A computational survey of distance to the site's neighbours and change in volume per atom in point defects in crystals that contain sulfur

This table collects SevenNet-l3i5 results for the distance to the site's neighbours and change in volume per atom of 16 point defects in crystals that contain sulfur. I performed the calculations with SevenNet 0.13.0.

```
crystal,crystal structure,defect,mean distance to neighbours (Å),change in volume (%)
GeS2,I-42d,5% Te,2.588,2.5
CeAsS,P4/nmm,25% Se,2.922,2.3
LaCuSO,P4/nmm,"Cl-doped, cell of 32 atoms",3.091,2.0
Mg2ZnSe2S,I-4m2,20% As,2.685,2.0
Mg6SeSO4,P-3m1,"Br-doped, cell of 48 atoms",2.643,1.7
Zn6SeS5,P3m1,"Cd-doped, cell of 36 atoms",2.535,1.5
Cu2PS4,I-42m,"Sb-doped, cell of 56 atoms",2.386,1.0
GaInS3,R32,25% Ge,2.504,0.8
NaLiMn2S4,Pmm2,12.5% As,2.440,0.7
Sn2SeS3,Ima2,"Sb-doped, cell of 24 atoms",2.611,0.4
TiNiBi2S6,R3,"Pb-doped, cell of 40 atoms",2.939,-0.2
CdS,zinc blende,"Ti-doped, cell of 32 atoms",2.373,-1.2
Mg4Te3S,P3m1,"Cl-doped, cell of 32 atoms",2.897,-1.2
Ga2HgS4,I-4,"Zn-doped, cell of 35 atoms",2.387,-1.9
K6BiSbS8,Cm,16.7% Sr,3.630,-2.2
Ge2TeS,Pm,"Li-doped, cell of 32 atoms",2.411,-2.5
```

In these data, knowing the change in volume per atom of a crystal says little about its distance to the site's neighbours. I find the largest change in volume per atom for GeS2 with 5% Te and the smallest for Li-doped Ge2TeS, at 2.5 % and −2.5 % respectively.